## Computed lattice parameter c, lattice parameter b and band gap on the k-point mesh for a set of crystals of space group P2_12_12

This section turns to 7 crystals of space group P2_12_12, whose lattice parameter c, lattice parameter b and band gap on the k-point mesh were computed with PBE+U as implemented in VASP and are listed in the table that follows. Gaps under 0.1 eV are given as zero.

```
crystal     c (Å)  b (Å)  gap on the k-point mesh (eV)
K2VS2O7      5.40   8.98                           2.1
Ba2NiGe2O7   5.58   8.58                           3.0
Rb2NiAs2O7   6.14   8.55                           3.0
NiGe2Pb2O7   5.45   8.51                           2.4
K2NiP2O7     5.66   8.20                           4.0
La2Mn2SiO7   5.60   7.96                           2.9
Na2CrGeO5    5.25   6.82                           1.1
```

On the whole, crystals with a larger lattice parameter c also tend to have a larger band gap on the k-point mesh, although the tendency is not without exceptions. The comparison between Rb2NiAs2O7 and K2NiP2O7 does not fit this picture. The lattice parameter c of Rb2NiAs2O7 is 6.14 Å, larger than the 5.66 Å of K2NiP2O7, but the band gap on the k-point mesh of Rb2NiAs2O7 is smaller, at 3.0 eV compared with 4.0 eV.

The largest lattice parameter c in the table is found for Rb2NiAs2O7, namely 6.14 Å, and the smallest for Na2CrGeO5, namely 5.25 Å. The 4 crystals that contain nickel have a mean lattice parameter c of 5.71 Å, while the remaining ones have a mean of 5.42 Å.